We look at the density of states near the Fermi level and Fermi velocity of 10 crystals of space group P4/mmm. The numbers are calculated, not measured. The method is r2SCAN, and the program is VASP. Structure relaxation was done separately, with PBE. The column for mean atomic mass comes from the chemical formula alone.

```
crystal	DOS within 0.2 eV of the Fermi level (states/eV per atom)	mean Fermi velocity (×10⁵ m/s)	mean atomic mass (u)
TiTaMo2	1.249	4.487	105.18
HfWCN	0.391	7.329	97.09
Hf2CN	0.208	9.525	95.75
NbAlRu2	0.281	4.672	80.51
HfMoN2	0.617	4.821	75.61
Ti2MnRu	0.498	4.781	62.94
MnFeNi2	0.638	4.212	57.04
AlFeNi2	0.630	3.648	50.05
AlNi2Si	0.260	8.076	43.11
NbVC2	0.509	5.160	41.97
```

The density of states near the Fermi level and the Fermi velocity tend to move in opposite directions. A higher density of states near the Fermi level mostly comes with a lower Fermi velocity. One exception is NbVC2 against NbAlRu2. NbVC2 has the higher density of states near the Fermi level (0.509 states/eV per atom against 0.281 states/eV per atom). Yet its Fermi velocity is higher: 5.160 ×10⁵ m/s against 4.672 ×10⁵ m/s. The 3 crystals that contain carbon have a mean Fermi velocity of 7.338 ×10⁵ m/s. The others have a mean of 4.957 ×10⁵ m/s.